In this example we consider 13 point defects in crystals that contain oxygen. For each of them the gap between filled and empty levels and maximum atomic spin moment were calculated at the HSE06 level using the unnamed plane-wave code, and the results are collected in the following table. All structures had been relaxed beforehand, using r2SCAN.

```
crystal    crystal structure                               defect  gap between filled and empty levels (eV)  max. spin moment of an atom (μB)
FeBO3                   R-3c     O interstitial, cell of 41 atoms                                      3.53                               4.1
Ba2ZrO4               I4/mmm            V-doped, cell of 35 atoms                                      3.24                               0.9
Ni2SiO4               spinel            S-doped, cell of 28 atoms                                      3.12                               1.8
ThHf2O6                P-31m                              5.56% N                                      2.72                               0.7
LiLa2FeO6                R-3            S-doped, cell of 40 atoms                                      2.05                               2.8
ZrO2                  Pca2_1            Y-doped, cell of 24 atoms                                      1.25                               0.5
Si3GeO8                   C2            B-doped, cell of 48 atoms                                      1.25                               0.3
CaSO4                   Cmcm            Y-doped, cell of 48 atoms                                      1.01                               0.4
TiO2                    Pnma           As-doped, cell of 24 atoms                                      0.63                               0.4
Ca2VO3                  C2/m         Ca vacancy, cell of 47 atoms                                      0.56                               2.4
ScTaO4                  P2/c  Ta-on-Sc antisite, cell of 24 atoms                                      0.56                               0.6
InGaZnO4                 R3m           Na-doped, cell of 49 atoms                                      0.07                               0.3
MgO2                    Pa-3            Y-doped, cell of 48 atoms                                      0.00                               0.1
```

When we compare gap between filled and empty levels and maximum atomic spin moment, we find that the two tend to rise together: a larger gap between filled and empty levels mostly goes with a larger maximum atomic spin moment. The trend does not hold for Y-doped ZrO2 and the Ca vacancy in Ca2VO3. Although the gap between filled and empty levels of Y-doped ZrO2 is larger (1.25 eV compared with 0.56 eV), its maximum atomic spin moment of 0.5 μB is smaller than the 2.4 μB of the Ca vacancy in Ca2VO3. The gap between filled and empty levels ranges from 0.00 eV for Y-doped MgO2 to 3.53 eV for the O interstitial in FeBO3.